Calculations with PET-OMat-S in UPET 0.3.1 were carried out for 14 crystals of space group P-6m2. The resulting elastic constant C33, transverse speed of sound and elastic constant C12 are summarized in the table.

\begin{tabular}{lrrr}
\hline
crystal & C33 (GPa) & transverse speed of sound (km/s) & C12 (GPa) \\
\hline
TaNb3N4 & 615 & 4.24 & 233.05 \\
TaMn6Al3As3 & 253 & 3.52 & 94.99 \\
MgMn6AlGa2As3 & 225 & 3.25 & 84.85 \\
TiAl2Ag & 179 & 3.25 & 69.74 \\
Pt3Ru3W2 & 556 & 2.80 & 199.96 \\
Mn6AlSn & 190 & 2.74 & 61.34 \\
Ni2AsP & 231 & 2.65 & 134.25 \\
Mn6InSn & 259 & 2.56 & 72.54 \\
Mn6GaSn & 167 & 2.45 & 61.85 \\
Ca3Te2Se & 85 & 2.34 & 24.85 \\
CaLiGa & 33 & 2.30 & 23.18 \\
Ag3Rh & 189 & 1.92 & 102.95 \\
Ag2AuPd & 181 & 1.58 & 103.07 \\
RbCd6Au4 & 64 & 1.16 & 44.93 \\
\hline
\end{tabular}

Values of the transverse speed of sound range from 1.16 km/s for RbCd6Au4 to 4.24 km/s for TaNb3N4. Crystals with a higher transverse speed of sound tend to have a higher elastic constant C33 as well.

Counter to the trend, TiAl2Ag shows an elastic constant C33 of 179 GPa, which is lower than the 259 GPa found for Mn6InSn, even though TiAl2Ag has the higher transverse speed of sound (3.25 km/s against 2.56 km/s). In the sequence Mn6AlSn 2.74 km/s, Mn6GaSn 2.45 km/s, Mn6InSn 2.56 km/s, only one element changes, moving down its group, yet the transverse speed of sound neither increases nor decreases throughout.